### Calculated mean nearest-neighbour distance and minimum direct gap of films with (11-20) faces

I computed the mean nearest-neighbour distance and minimum direct gap of 7 films with (11-20) faces at the r2SCAN+D3(BJ)-ATM level with the unnamed plane-wave code, and the table below summarizes the values.

```
crystal           crystal structure    film  mean nearest-neighbour distance (Å)  minimum direct gap (eV)
KCaCO3F(11-20)                P-6m2   7.7 Å                                 1.76                      4.6
LiTaO3(11-20)                   R3c  10.4 Å                                 1.89                      4.0
MgZn2O3(11-20)                 P3m1   4.9 Å                                 1.88                      2.3
Al3InBAs5(11-20)                R3m   3.9 Å                                 2.29                      1.9
Ca2NCl(11-20)                  R-3m  10.9 Å                                 2.44                      1.7
ScInN2(11-20)                  P3m1   8.9 Å                                 2.07                      1.6
AlGaInP3(11-20)                P3m1   9.9 Å                                 2.37                      1.6
```

The mean nearest-neighbour distance of LiTaO3(11-20) (1.89 Å) is close to that of MgZn2O3(11-20) (1.88 Å), whereas the minimum direct gap is 4.0 eV for LiTaO3(11-20) and 2.3 eV for MgZn2O3(11-20). Crystals with a larger mean nearest-neighbour distance tend to have a smaller minimum direct gap, although the trend is not without exceptions.

This does not hold for Ca2NCl(11-20) and ScInN2(11-20). Although the mean nearest-neighbour distance of Ca2NCl(11-20) is larger (2.44 Å compared with 2.07 Å), its minimum direct gap of 1.7 eV is larger than the 1.6 eV of ScInN2(11-20). The mean minimum direct gap is 3.6 eV among the 3 crystals that contain oxygen and 1.7 eV among the others.